Below are in-plane Young's modulus, mean nearest-neighbour distance and band gap of 11 single layers, all computed with PBE in Quantum ESPRESSO.

```
crystal	in-plane Young's modulus (N/m)	mean nearest-neighbour distance (Å)	band gap (eV)
SnPbBr4	15	3.04	2.2
CaBr2	20	2.92	5.0
CuO	78	1.95	0.0
Pb2SeS	34	2.76	1.4
PbBr2	14	3.08	2.8
BP	135	1.85	0.9
TaSe2	87	2.61	0.0
GaSe	66	2.48	1.8
SnSe2	56	2.75	0.8
Zr2BrN2Cl	122	2.38	1.8
Ge	51	2.37	0.0
```

Crystals with a larger mean nearest-neighbour distance mostly have a lower in-plane Young's modulus. Against this tendency, the mean nearest-neighbour distance of TaSe2 exceeds that of Ge (2.61 Å against 2.37 Å), while its in-plane Young's modulus is higher: 87 N/m against 51 N/m. Mean in-plane Young's modulus: 21 N/m for the 3 crystals that contain lead, 77 N/m for the rest.